**Crystals that contain zinc: volume per atom, density, formation energy and minimum direct gap**

Calculations with PBE in the unnamed code gave the volume per atom, density, formation energy and minimum direct gap listed here for 18 crystals that contain zinc.

<table>
<tr><th>crystal</th><th>structure</th><th>volume per atom (Å³)</th><th>density (g/cm³)</th><th>formation energy (eV/atom)</th><th>minimum direct gap (eV)</th></tr>
<tr><td>La4ZnPdO8</td><td>C2/m</td><td>15.532</td><td>6.5</td><td>−2.5564</td><td>1.27</td></tr>
<tr><td>Mg3ZnO4</td><td>Pm-3m</td><td>9.768</td><td>4.3</td><td>−2.3346</td><td>3.19</td></tr>
<tr><td>Mg3ZnO4</td><td>P4/mmm</td><td>9.766</td><td>4.3</td><td>−2.3325</td><td>3.31</td></tr>
<tr><td>ZnSiO3</td><td>R-3</td><td>9.323</td><td>5.0</td><td>−2.1077</td><td>3.83</td></tr>
<tr><td>MgZnO2</td><td>C2/m</td><td>9.889</td><td>5.1</td><td>−1.9821</td><td>2.23</td></tr>
<tr><td>MgZn2O3</td><td>Pmm2</td><td>12.268</td><td>4.6</td><td>−1.8130</td><td>1.31</td></tr>
<tr><td>MgZn3O4</td><td>Pm</td><td>12.290</td><td>4.8</td><td>−1.7244</td><td>1.27</td></tr>
<tr><td>MgZnGe4O10</td><td>Amm2</td><td>11.105</td><td>5.0</td><td>−1.6636</td><td>1.88</td></tr>
<tr><td>ZnSnO3</td><td>Pnma</td><td>11.464</td><td>6.7</td><td>−1.4518</td><td>1.11</td></tr>
<tr><td>Zn5CdO6</td><td>Cm</td><td>13.010</td><td>5.7</td><td>−1.3322</td><td>0.46</td></tr>
<tr><td>Zn3Sn2O5</td><td>Imm2</td><td>15.035</td><td>5.7</td><td>−1.1669</td><td>1.05</td></tr>
<tr><td>MgZn2S3</td><td>Pmm2</td><td>21.125</td><td>3.3</td><td>−1.0152</td><td>2.33</td></tr>
<tr><td>CaZnAsI</td><td>R3m</td><td>31.470</td><td>4.1</td><td>−0.9620</td><td>1.08</td></tr>
<tr><td>Zn5HgSe2S4</td><td>Cm</td><td>22.254</td><td>5.1</td><td>−0.6581</td><td>0.81</td></tr>
<tr><td>ZnCdSe2</td><td>R3m</td><td>26.563</td><td>5.2</td><td>−0.6456</td><td>0.61</td></tr>
<tr><td>ZnTe</td><td>zinc blende</td><td>29.491</td><td>5.4</td><td>−0.4646</td><td>1.07</td></tr>
<tr><td>ZnCd2Te3</td><td>Imm2</td><td>33.848</td><td>5.5</td><td>−0.4566</td><td>0.67</td></tr>
<tr><td>ZnGeP2</td><td>I-42d</td><td>20.503</td><td>4.0</td><td>−0.2327</td><td>1.17</td></tr>
</table>

The minimum direct gap is largest for ZnSiO3 (3.83 eV) and smallest for Zn5CdO6 (0.46 eV). A larger minimum direct gap is, as a rule, accompanied by a smaller volume per atom. MgZn2S3 departs from this pattern relative to ZnSnO3. Its minimum direct gap is larger, 2.33 eV against 1.11 eV, while its volume per atom is larger, 21.125 Å³ against 11.464 Å³. Zn3Sn2O5 and ZnTe show that a similar minimum direct gap need not mean a similar volume per atom. The minimum direct gaps are 1.05 eV and 1.07 eV, the volumes per atom 15.035 Å³ and 29.491 Å³. Splitting the table gives a mean minimum direct gap of 0.58 eV for the 3 crystals that contain cadmium and 1.79 eV for all others.

Volumes from PBE are usually a little larger than measured ones, so the densities are slightly too low.